For this part of the work we calculated the mean nearest-neighbour distance, density of states near the Fermi level, density and maximum atomic spin moment of 8 crystals of space group P2_1/m, using PBE as implemented in VASP 6.6.1, and the results are collected in the table below.

\begin{tabular}{lrrrr}
\hline
crystal & mean nearest-neighbour distance (Å) & DOS within 0.2 eV of the Fermi level (states/eV per atom) & density (g/cm³) & max. spin moment of an atom (μB) \\
\hline
Fe2TeO & 2.095 & 0.704 & 6.1 & 3.16 \\
MnCoB2 & 1.961 & 0.639 & 7.0 & 1.62 \\
FeCoB2 & 1.959 & 0.649 & 7.2 & 1.10 \\
Co2SiGe & 2.304 & 0.579 & 7.3 & 0.38 \\
Ni2TeO & 2.186 & 0.763 & 7.5 & 0.58 \\
FeCo & 2.428 & 0.883 & 8.4 & 2.61 \\
CoNiCuSn & 2.570 & 0.973 & 9.2 & 1.21 \\
CoCuAg & 2.521 & 0.826 & 9.2 & 1.72 \\
\hline
\end{tabular}

Of all the entries, CoNiCuSn shows the highest density of states near the Fermi level, namely 0.973 states/eV per atom, and Co2SiGe the lowest, namely 0.579 states/eV per atom. The table suggests that a higher density goes, more often than not, with a higher density of states near the Fermi level. Against this trend, Co2SiGe combines a higher density than Fe2TeO (7.3 g/cm³ versus 6.1 g/cm³) with a density of states near the Fermi level that is lower (0.579 states/eV per atom versus 0.704 states/eV per atom).